I run PBE calculations in Quantum ESPRESSO for 18 point defects in crystals that contain tantalum, and the table shows the resulting defect formation energy and density of states near the Fermi level.

```
crystal	crystal structure	defect	defect formation energy (eV)	DOS within 0.4 eV of the Fermi level (states/eV per atom)
TiTaNbC3	P2/m	Nb-on-Ta antisite, cell of 24 atoms	0.2	0.329
TaW3N4	Amm2	W vacancy (site 1 of 3), cell of 23 atoms	-2.6	0.290
Ta2N	P-31m	N vacancy (site 1 of 2), cell of 26 atoms	0.3	0.480
TaWN2	P3m1	N vacancy (next to 4 W), +0.8% biaxial strain in the (0001) plane, cell of 31 atoms	0.5	0.420
TiTaSi2	R-3m	Ti interstitial, cell of 29 atoms	0.5	0.627
Hf3TaNb2C6	P-3m1	O interstitial, cell of 37 atoms	1.3	0.290
TiTa2NbAl12	Pmmm	Al vacancy (site 1 of 6), cell of 31 atoms	2.2	0.368
TaW2N3	P-6m2	Ta-on-W antisite, cell of 24 atoms	-2.3	0.420
TaNb2P3	P-6m2	P-on-Nb antisite, cell of 24 atoms	4.5	0.375
ZrTaC2	R-3m	N interstitial, cell of 29 atoms	3.4	0.269
TiTaCN	P4/mmm	Ti vacancy, cell of 31 atoms	4.2	0.336
TaRuN	P4/nmm	Ta vacancy, cell of 23 atoms	1.0	0.669
TaSiC2	P3m1	Ta-on-Si antisite (site 1 of 3), cell of 36 atoms	-0.1	0.355
BaTaAl4Au4	P4mm	Au-on-Al antisite (site 2 of 3), cell of 30 atoms	0.3	0.494
Ta2VC3	P-3m1	V vacancy, cell of 23 atoms	4.2	0.325
TaNbN	Cm	Ta interstitial, cell of 28 atoms	9.0	0.467
TaSi2	P6_422	H interstitial, cell of 28 atoms	1.0	0.297
TaMoN2	Pmm2	O interstitial, cell of 33 atoms	3.9	0.394
```

The Ta interstitial in TaNbN has the highest defect formation energy in the table, 9.0 eV, and the W vacancy in TaW3N4 the lowest, -2.6 eV. In this table, the defect formation energy does not follow the density of states near the Fermi level in any clear way. The mean defect formation energy is -1.5 eV among the crystals that contain tungsten (there are 3) and 2.4 eV among the others. These are neutral defects, and the energies count atoms as exchanged with the pure elements.